# The density of states near the Fermi level and lattice parameter c of crystals of space group P-62m that contain nitrogen

For 8 crystals of space group P-62m that contain nitrogen, we calculated the density of states near the Fermi level and lattice parameter c with PBEsol in SIESTA 5.4.2, and the results are listed in the table.

| crystal | DOS within 0.2 eV of the Fermi level (states/eV per atom) | c (Å) |
|---|---|---|
| WN | 0.843 | 2.901 |
| TaN | 0.096 | 2.896 |
| NbN | 0.146 | 2.896 |
| Ta2WN3 | 0.488 | 2.883 |
| Ta2MoN3 | 0.603 | 2.879 |
| Ta2RuN3 | 0.421 | 2.872 |
| RuN | 0.943 | 2.698 |
| VN | 0.277 | 2.665 |

- The largest lattice parameter c in the table belongs to WN, at 2.901 Å, and the smallest to VN, at 2.665 Å.
- In this table there is no clear relation between lattice parameter c and density of states near the Fermi level.
- Averaged over the 4 crystals that contain tantalum, the lattice parameter c is 2.882 Å, compared with 2.790 Å for the remaining ones.
- The lattice parameter c hardly differs between WN (2.901 Å) and NbN (2.896 Å). The density of states near the Fermi level, on the other hand, does: 0.843 states/eV per atom against 0.146 states/eV per atom.